### Table of maximum shift of a host atom, outward shift of the neighbours and defect formation energy for indium vacancies in crystals that contain nitrogen

This table holds calculated maximum shift of a host atom, outward shift of the neighbours and defect formation energy for 8 indium vacancies in crystals that contain nitrogen. The method is PBE, and the program is Quantum ESPRESSO.

| crystal | crystal structure | defect | max. shift of a host atom (Å) | mean outward shift of neighbours (Å) | defect formation energy (eV) |
|---|---|---|---|---|---|
| AlGa2In3N6 | P3m1 | In vacancy (site 1 of 3), cell of 35 atoms | 0.18 | 0.09 | 5.472 |
| YSc2InN4 | I-4m2 | In vacancy, cell of 31 atoms | 0.11 | 0.11 | 3.983 |
| GaIn5N6 | P3m1 | In vacancy (site 2 of 5), cell of 35 atoms | 0.27 | 0.24 | 5.991 |
| GaInN2 | P-4m2 | In vacancy, cell of 31 atoms | 0.15 | 0.14 | 5.429 |
| ScInN2 | R-3m | In vacancy, +2% biaxial strain in the (0001) plane, cell of 27 atoms | 0.15 | 0.15 | 4.296 |
| Al3InN4 | P3m1 | In vacancy, cell of 31 atoms | 0.21 | 0.09 | 5.000 |
| InAlN2 | P3m1 | In vacancy (site 1 of 3), cell of 35 atoms | 0.12 | 0.10 | 5.766 |
| YScInN3 | Pmmm | In vacancy (site 2 of 2), cell of 23 atoms | 0.12 | 0.09 | 4.976 |

Knowing the maximum shift of a host atom of a crystal in this table tells us little about its outward shift of the neighbours. Averaged over the 3 crystals that contain aluminium, the outward shift of the neighbours is 0.09 Å. Over the remaining ones it is 0.15 Å. The energies are for neutral defects, and the reference for added or removed atoms is the pure elements.